Calculated elastic constant C12, Debye temperature and formation energy of crystals that contain iron

Here we compare 9 crystals that contain iron. For each, the table gives the elastic constant C12, Debye temperature and formation energy. These were calculated with MACE-MPA-0, using MACE.

| crystal | structure | C12 (GPa) | elastic Debye temperature (K) | formation energy (eV/atom) |
|---|---|---|---|---|
| Hf2FePt3 | R-3m | 153.12 | 299.9 | −0.72 |
| Fe2NiIr | P3m1 | 186.44 | 325.7 | 0.07 |
| Fe2Ni3Pt3 | P-4m2 | 180.18 | 359.5 | −0.19 |
| Fe2CoNi2 | I4mm | 53.15 | 409.1 | 0.01 |
| FeCo3Ni3Pt | P4mm | 150.42 | 442.3 | −0.04 |
| Fe4Ni | I4/m | 104.06 | 452.5 | 0.03 |
| FeCo2Ni3 | P4mm | 83.22 | 483.5 | 0.00 |
| MnFe2Ni | P4/mmm | 41.20 | 494.2 | 0.00 |
| Al2Fe6C | P4/mmm | 93.18 | 555.4 | −0.20 |

The range of the elastic constant C12 runs from 41.20 GPa for MnFe2Ni to 186.44 GPa for Fe2NiIr. Look at the elastic constant C12 and the Debye temperature side by side. Where the elastic constant C12 is higher, the Debye temperature is mostly lower. One exception is Fe4Ni against Fe2CoNi2. Fe4Ni has the higher elastic constant C12 (104.06 GPa against 53.15 GPa). Yet its Debye temperature is higher: 452.5 K against 409.1 K. The elastic constant C12 of Hf2FePt3 is 153.12 GPa, and that of FeCo3Ni3Pt is 150.42 GPa. These are close. The Debye temperature is not: 299.9 K for Hf2FePt3, 442.3 K for FeCo3Ni3Pt.